## Crystals of space group Imm2 that contain carbon: lattice parameters a

Values of lattice parameters a for 10 crystals of space group Imm2 that contain carbon. They were calculated in CP2K with PBE. The mean atomic mass is not a calculated result. It follows from the formula.

| crystal | a (Å) | mean atomic mass (u) |
|---|---|---|
| Ge9C | 3.9250 | 66.57 |
| Ti2WMoCN | 4.1836 | 66.92 |
| ZrSi4SnC4 | 3.0745 | 37.03 |
| Ti2MoCN2 | 3.0365 | 38.62 |
| SnGeSiC | 3.1564 | 57.86 |
| Si2SnC3 | 2.8173 | 35.15 |
| NbSi4SnC4 | 3.0933 | 37.20 |
| Hf2Ti2NbC5 | 3.1795 | 60.57 |
| Hf2Ti3SiCN3 | 3.1716 | 58.27 |
| Si2GeC3 | 2.9400 | 27.47 |

The lattice parameter a of Ti2WMoCN is 4.1836 Å, the largest here. The lattice parameter a of Si2SnC3 is 2.8173 Å, the smallest here. Lattice parameter a and mean atomic mass tend to rise together. Where the lattice parameter a is larger, the mean atomic mass is mostly higher. Compare ZrSi4SnC4 with Ti2MoCN2. ZrSi4SnC4 has the larger lattice parameter a (3.0745 Å against 3.0365 Å), but its mean atomic mass is lower (37.03 u against 38.62 u). The mean lattice parameter a is 3.0422 Å over the 6 crystals that contain silicon. Over the others it is 3.5812 Å.